I ran 15 crystals that contain tin through the unnamed plane-wave code at the r2SCAN+rVV10 level. The table gives their volumes per atom. The mean atomic mass is not a result of the runs. It comes from the formula.

| crystal | structure | mean atomic mass (u) | volume per atom (Å³) |
|---|---|---|---|
| SiGeSn2O8 | Immm | 38.84 | 10.205 |
| GeSnO4 | Cmmm | 42.56 | 10.598 |
| Zr2TiSnO8 | I-42m | 39.75 | 10.927 |
| SrHfSnPbO6 | Pmmm | 68.80 | 13.631 |
| CuAgAuSn | Pmmm | 121.77 | 17.055 |
| MgSn3O4 | P4mm | 55.55 | 17.371 |
| InNi4Sn2Sb | I4/mmm | 88.60 | 17.480 |
| ZrSnS4 | P-3m1 | 56.36 | 22.913 |
| VSnSe4 | P2/m | 80.92 | 23.315 |
| CdSnS2 | P4mm | 73.81 | 24.448 |
| AuPtSn6Bi2 | C2 | 152.23 | 25.492 |
| SnSe | Cmcm | 98.84 | 26.463 |
| SnPb2Te2Se | P-3m1 | 144.55 | 31.597 |
| SnBiSbTe4 | R-3m | 137.12 | 33.360 |
| Sn2Te | Cmcm | 121.67 | 36.164 |

- Crystals with a larger volume per atom mostly have a higher mean atomic mass as well. It's a tendency, not a rule.
- The trend breaks for CdSnS2 and CuAgAuSn. Their volumes per atom are 24.448 Å³ and 17.055 Å³, their mean atomic masses 73.81 u and 121.77 u. So CdSnS2 has the larger volume per atom but a lower mean atomic mass.
- For volume per atom, Sn2Te is at the top with 36.164 Å³. SiGeSn2O8 is at the bottom with 10.205 Å³.
- CuAgAuSn and MgSn3O4 are close in volume per atom (17.055 Å³, 17.371 Å³) but not in mean atomic mass (121.77 u, 55.55 u).
- The mean volume per atom is 33.707 Å³ for the 3 crystals that contain tellurium. For all others it is 18.325 Å³.